### Results for crystals with the half-Heusler structure: lattice parameter a, Debye temperature and elastic constant C11

For 9 crystals with the half-Heusler structure, the table gives the lattice parameter a, Debye temperature and elastic constant C11. The values come from calculations with PBEsol, carried out in VASP.

| crystal | a (Å) | elastic Debye temperature (K) | C11 (GPa) |
|---|---|---|---|
| HfPtSi | 6.036 | 306.9 | 248.41 |
| NbRuP | 5.784 | 410.0 | 290.56 |
| NbRuSb | 6.122 | 348.1 | 282.35 |
| YAuSn | 6.637 | 252.5 | 144.39 |
| HfRuTe | 6.217 | 297.5 | 253.11 |
| NbRuAs | 5.901 | 372.1 | 279.62 |
| TiFeTe | 5.807 | 420.2 | 300.02 |
| HfIrAs | 6.065 | 276.1 | 245.56 |
| HfGaAu | 6.182 | 261.4 | 187.79 |

The Debye temperature ranges from 252.5 K for YAuSn to 420.2 K for TiFeTe. As a rule, a higher Debye temperature goes with a higher elastic constant C11, though the rule need not hold for every pair. Compare HfPtSi with HfRuTe. The Debye temperature is 306.9 K for HfPtSi and 297.5 K for HfRuTe. The elastic constant C11, however, is 248.41 GPa for HfPtSi and 253.11 GPa for HfRuTe, so it is lower for HfPtSi. The 4 crystals that contain hafnium have a mean Debye temperature of 285.5 K. The others average 360.6 K.